Calculated effective electron mass and band gap, crystals of four elements

The following table holds effective electron mass and band gap of 10 crystals of four elements, as computed with revTPSS in VASP. We take structures that were relaxed beforehand with PBE, not with the method of these calculations.

| crystal | electron mass (mₑ) | band gap (eV) |
|---|---|---|
| Al2Cd3SnO8 (Cm) | 0.20 | 0.737 |
| Ba2TiPbO6 (Fm-3m) | 0.36 | 1.341 |
| CsBa2AsCl2 (P-6m2) | 0.36 | 1.252 |
| Li2PbTeO6 (R3) | 0.44 | 1.115 |
| Ba3Zr2HfO9 (P-3m1) | 0.49 | 3.344 |
| Al2B3PN4 (Imm2) | 0.50 | 0.811 |
| Ti2SnPb3O9 (Pmm2) | 0.72 | 1.928 |
| BaSrTi2O6 (Pm) | 0.74 | 2.229 |
| TaInSi2O8 (I-4m2) | 1.41 | 3.619 |
| HfTi2VO8 (Pm) | 1.77 | 0.418 |

The band gap and the effective electron mass vary here without any clear connection. Among these crystals, HfTi2VO8 shows the largest effective electron mass (1.77 mₑ), while Al2Cd3SnO8 shows the smallest (0.20 mₑ).